Effective hole mass, ionisation energy and electron affinity in sheets that contain oxygen, calculated values

The table lists the effective hole mass, ionisation energy and electron affinity of 16 sheets that contain oxygen, calculated with rev-vdW-DF2 in VASP 6.6.1.

| crystal | form | hole mass (mₑ) | ionisation energy (eV) | electron affinity (eV) |
|---|---|---|---|---|
| SnO2 | 2 layers | 4.97 | 8.50 | 6.298 |
| PtO2 | 3 layers | 1.96 | 7.20 | 5.829 |
| V2PbO6 | 2 layers | 5.53 | 7.73 | 5.800 |
| CdMoTeO6 | 2 layers | 2.07 | 8.20 | 5.164 |
| CrClO | single layer | 0.63 | 5.82 | 5.151 |
| BiClO | 2 layers | 0.76 | 7.65 | 5.015 |
| BiIO | 2 layers | 0.51 | 6.45 | 4.957 |
| PdSeO3 | single layer | 2.04 | 5.38 | 4.327 |
| GeO | 5 layers | 1.26 | 5.05 | 3.852 |
| V2Sn3O8 | 2 layers | 1.30 | 5.81 | 3.706 |
| NbSn2BiO6 | single layer | 1.89 | 5.70 | 2.904 |
| CdPb3O4 | single layer | 0.66 | 4.21 | 2.825 |
| GeSiO3 | 2 layers | 1.02 | 5.67 | 2.458 |
| SnPbO2 | single layer | 5.88 | 4.85 | 2.425 |
| HfSnO3 | single layer | 1.64 | 5.67 | 2.128 |
| B2O3 | single layer | 1.27 | 7.28 | 1.960 |

The ionisation energy does not follow the effective hole mass in any clear way here. For CdMoTeO6 and PdSeO3, the effective hole mass is close, at 2.07 mₑ and 2.04 mₑ. The ionisation energy, at 8.20 eV and 5.38 eV, is not.